The minimum direct gaps of 10 crystals of space group P4/nmm were calculated with LDA in Quantum ESPRESSO 7.5, and the results are collected in the following table. The crystal structures used here had been relaxed beforehand with another method, rev-vdW-DF2. The mean atomic mass is simply obtained from the formula of each crystal, not from the calculations.

| crystal | minimum direct gap (eV) | mean atomic mass (u) |
|---|---|---|
| MgGeO2 | 2.19 | 32.2 |
| BaGeCl4 | 2.79 | 58.6 |
| SrGeCl4 | 3.02 | 50.3 |
| CaGeCl4 | 3.10 | 42.4 |
| PbIF | 1.63 | 117.7 |
| ZnPtO2 | 0.78 | 73.1 |
| SnO | 1.99 | 67.4 |
| SnPbO2 | 1.58 | 89.5 |
| TlF | 2.74 | 111.7 |
| Pb2SeS | 0.24 | 131.4 |

The minimum direct gap ranges from 0.24 eV for Pb2SeS up to 3.10 eV for CaGeCl4. There is a general tendency for the mean atomic mass to be lower in crystals whose minimum direct gap is larger, even if not every pair follows it. BaGeCl4 and MgGeO2 go against this tendency. BaGeCl4 has the larger minimum direct gap (2.79 eV against 2.19 eV), yet its mean atomic mass is higher: 58.6 u against 32.2 u. Likewise, PbIF has a larger minimum direct gap than ZnPtO2 (1.63 eV versus 0.78 eV), but its mean atomic mass is higher, with 117.7 u for PbIF compared with 73.1 u for ZnPtO2.